### A table of density and volume per atom for crystals of the Cu3Au type

Using the unnamed code at the PBE level, the density and volume per atom were worked out for 9 crystals of the Cu3Au type, as the table shows. The average atomic mass came from the formula alone, not from the calculations.

\begin{tabular}{lrrr}
\hline
crystal & mean atomic mass (u) & density (g/cm³) & volume per atom (Å³) \\
\hline
Ga3Cl & 61.15 & 4.6 & 22.3 \\
InSe3 & 87.93 & 6.4 & 22.7 \\
Cu3Re & 94.21 & 12.2 & 12.8 \\
RbAg3 & 102.27 & 6.6 & 25.7 \\
Cd3Mo & 108.30 & 9.4 & 19.1 \\
CsRh3 & 110.41 & 10.1 & 18.1 \\
Hf3B & 136.57 & 12.9 & 17.6 \\
Hf3S & 141.88 & 12.0 & 19.6 \\
CaTa3 & 145.73 & 11.8 & 20.5 \\
\hline
\end{tabular}

The largest volume per atom belonged to RbAg3 (25.7 Å³), the smallest to Cu3Re (12.8 Å³). Where the volume per atom was larger, the density was usually lower.

A counterexample came from RbAg3 and Ga3Cl: with 25.7 Å³ the volume per atom of RbAg3 was larger than the 22.3 Å³ of Ga3Cl, but its density of 6.6 g/cm³ was higher than 4.6 g/cm³. Although RbAg3 had the larger volume per atom, it was still the denser of the two. Its atoms were heavier on average, at 102.27 u compared with 61.15 u for Ga3Cl, and density is simply mean atomic mass over volume per atom. A similar departure appeared when Hf3S was set beside CsRh3. Although the volume per atom of Hf3S was larger, at 19.6 Å³ to 18.1 Å³, its density was higher, at 12.0 g/cm³ against 10.1 g/cm³. Hf3S was denser than CsRh3 even though its atoms took up more room. The reason was mass: its atoms averaged 141.88 u, against 110.41 u for CsRh3. Since density is the mean atomic mass divided by the volume per atom, the heavier atoms more than made up for the extra space.